**Transverse speed of sound, mean nearest-neighbour distance and longitudinal speed of sound in crystals of four elements, calculated values**

The table lists transverse speed of sound, mean nearest-neighbour distance and longitudinal speed of sound for 18 crystals of four elements. All values were calculated with SevenNet-0 in SevenNet 0.13.0.

| crystal | structure | transverse speed of sound (km/s) | mean nearest-neighbour distance (Å) | longitudinal speed of sound (km/s) |
|---|---|---|---|---|
| Bi4PIO4 | C2/m | 1.802 | 2.4649 | 3.182 |
| BaCaPt3O8 | R3m | 2.141 | 2.1116 | 4.655 |
| PtSnSeS3 | Ima2 | 1.543 | 2.4587 | 2.791 |
| ZrTiMoN3 | P3m1 | 2.825 | 2.1652 | 6.677 |
| LaCeB4C4 | P4/m | 3.660 | 1.7867 | 6.662 |
| Sc2FeBiO6 | R3 | 3.044 | 2.0920 | 6.066 |
| ZrTiW2Si4 | Pmm2 | 2.387 | 2.5856 | 5.427 |
| ZrTiCrN3 | Imm2 | 3.892 | 2.0884 | 7.916 |
| TaMnAlRu | F-43m | 2.314 | 2.6426 | 5.069 |
| SrHf2SnO6 | P4/mmm | 3.292 | 2.2407 | 6.050 |
| ZrTaCN | R-3m | 3.071 | 2.2539 | 6.221 |
| CaMgAsCl | Pmm2 | 2.315 | 2.6307 | 4.519 |
| Zr3Ti2NbN6 | C2/m | 3.898 | 2.1864 | 7.843 |
| Mg2HgTe2Se | P3m1 | 1.550 | 2.7575 | 3.233 |
| MgAlInO4 | R3m | 3.507 | 1.9626 | 6.978 |
| NbVCN | P3m1 | 3.903 | 2.1386 | 7.735 |
| VMnAlCo | F-43m | 1.974 | 2.5092 | 5.591 |
| Ga5Sb2As2P | R3m | 1.916 | 2.5020 | 3.804 |

A higher longitudinal speed of sound mostly goes with a higher transverse speed of sound in this table. An example that breaks the trend is ZrTiMoN3, whose longitudinal speed of sound of 6.677 km/s is higher than the 6.050 km/s of SrHf2SnO6, but whose transverse speed of sound of 2.825 km/s is lower than the 3.292 km/s of SrHf2SnO6. Mean longitudinal speed of sound: 7.278 km/s for the 5 crystals that contain nitrogen, 4.925 km/s for the rest.